Computed effective hole mass and volume per atom of crystals that contain sulfur

Let's look at 8 crystals that contain sulfur. We use VASP with rSCAN to calculate their effective hole mass and volume per atom, and the table sums them up.

```
crystal	hole mass (mₑ)	volume per atom (Å³)
NaLaTi2S6 (Amm2)	0.59	21.67
ZnS (zinc blende)	0.40	19.54
MgZn3Se2S2 (P3m1)	0.47	21.87
ZrSnSe2S2 (P-4)	1.52	31.37
Tl3AsS3 (R3m)	0.90	27.59
Cs2Na2TeS (P4mm)	1.15	35.19
Mg2ZnCdSeS3 (Amm2)	0.53	23.24
Sc2SO2 (I4/mmm)	0.64	14.01
```

The table shows a clear tendency. Crystals whose effective hole mass is larger mostly have a volume per atom that is larger too. One exception shows up with Sc2SO2 and MgZn3Se2S2: Sc2SO2 has the larger effective hole mass (0.64 mₑ against 0.47 mₑ), and still its volume per atom is smaller, 14.01 Å³ against 21.87 Å³.

If we split the table, the 3 crystals that contain zinc average 0.47 mₑ in effective hole mass, while the rest average 0.96 mₑ. If we scan the effective hole mass column, ZrSnSe2S2 comes out on top and ZnS ends up at the bottom.